We report here the formation energy, Drude plasma energy and product of resistivity and mean free path of 8 crystals that contain cobalt. Each value comes from a PBEsol calculation run in VASP 6.6.1.

| crystal | structure | formation energy (eV/atom) | Drude plasma energy (eV) | resistivity × mean free path (×10⁻¹⁶ Ω m²) |
|---|---|---|---|---|
| CoNi2Pt | P2/m | −0.02 | 5.945 | 5.837 |
| Co3Rh | P-6m2 | 0.07 | 5.933 | 6.645 |
| Co3Ag | P-6m2 | 0.26 | 5.644 | 7.945 |
| TiFeCo2 | Heusler | −0.22 | 4.660 | 8.497 |
| TiAlCoNi | Pmmm | −0.54 | 4.673 | 8.705 |
| AlCoNiRu | F-43m | −0.15 | 3.263 | 11.163 |
| TiAlCoIr | Pmmm | −0.72 | 3.611 | 15.134 |
| Al3CoNiRu | P4mm | −0.66 | 4.068 | 15.461 |

Of all entries, TiAlCoIr shows the lowest formation energy, −0.72 eV/atom, and Co3Ag the highest, 0.26 eV/atom. The formation energy and the product of resistivity and mean free path tend to move in opposite directions: a higher formation energy usually comes with a smaller product of resistivity and mean free path. Against this trend, Co3Ag has a higher formation energy than CoNi2Pt (0.26 eV/atom versus −0.02 eV/atom), and still the product of resistivity and mean free path of Co3Ag is larger: 7.945 ×10⁻¹⁶ Ω m² against 5.837 ×10⁻¹⁶ Ω m². Averaged over the 4 crystals that contain aluminium, the formation energy is −0.52 eV/atom. For the remaining crystals the average is 0.02 eV/atom.